We calculated the change in volume per atom, distance to the site's neighbours and maximum gap near the Fermi level of 9 point defects in crystals that contain phosphorus with PBEsol, using Quantum ESPRESSO 7.5, and list them in the table.

```json
[
  {"crystal": "Al5InAs4P2", "crystal structure": "Pmm2", "defect": "O-doped, cell of 24 atoms", "change in volume (%)": -4.57, "mean distance to neighbours (Å)": 2.06, "max. gap near the Fermi level (eV)": 0.4},
  {"crystal": "GaP", "crystal structure": "I-4m2", "defect": "25% Zn, +1.5% biaxial strain in the (001) plane", "change in volume (%)": -1.09, "mean distance to neighbours (Å)": 2.34, "max. gap near the Fermi level (eV)": 1.2},
  {"crystal": "Rb3KZnP2", "crystal structure": "R3m", "defect": "25% Se", "change in volume (%)": 5.14, "mean distance to neighbours (Å)": 2.36, "max. gap near the Fermi level (eV)": 0.3},
  {"crystal": "Ga4As3P", "crystal structure": "Cm", "defect": "25% Si", "change in volume (%)": -0.68, "mean distance to neighbours (Å)": 2.39, "max. gap near the Fermi level (eV)": 0.3},
  {"crystal": "Al2Ga2As3P", "crystal structure": "Pm", "defect": "16.7% Si", "change in volume (%)": -0.26, "mean distance to neighbours (Å)": 2.41, "max. gap near the Fermi level (eV)": 0.5},
  {"crystal": "AlGaAsP", "crystal structure": "P3m1", "defect": "Ge-doped, cell of 36 atoms", "change in volume (%)": 0.16, "mean distance to neighbours (Å)": 2.42, "max. gap near the Fermi level (eV)": 0.8},
  {"crystal": "SrZn2P2", "crystal structure": "P-3m1", "defect": "As-doped, cell of 30 atoms", "change in volume (%)": 0.81, "mean distance to neighbours (Å)": 2.52, "max. gap near the Fermi level (eV)": 0.7},
  {"crystal": "Al4Ga2As5P", "crystal structure": "Cm", "defect": "Sb-doped, cell of 36 atoms", "change in volume (%)": 1.36, "mean distance to neighbours (Å)": 2.59, "max. gap near the Fermi level (eV)": 0.9},
  {"crystal": "AlInP2", "crystal structure": "R3m", "defect": "14.3% Sn", "change in volume (%)": 2.05, "mean distance to neighbours (Å)": 2.62, "max. gap near the Fermi level (eV)": 1.1}
]
```

The distance to the site's neighbours and the change in volume per atom largely go together: a larger distance to the site's neighbours usually comes with a larger change in volume per atom. Ge-doped AlGaAsP and Rb3KZnP2 with 25% Se provide a counterexample. The distance to the site's neighbours of Ge-doped AlGaAsP is larger (2.42 Å against 2.36 Å), but the change in volume per atom of Ge-doped AlGaAsP is smaller (0.16 % against 5.14 %).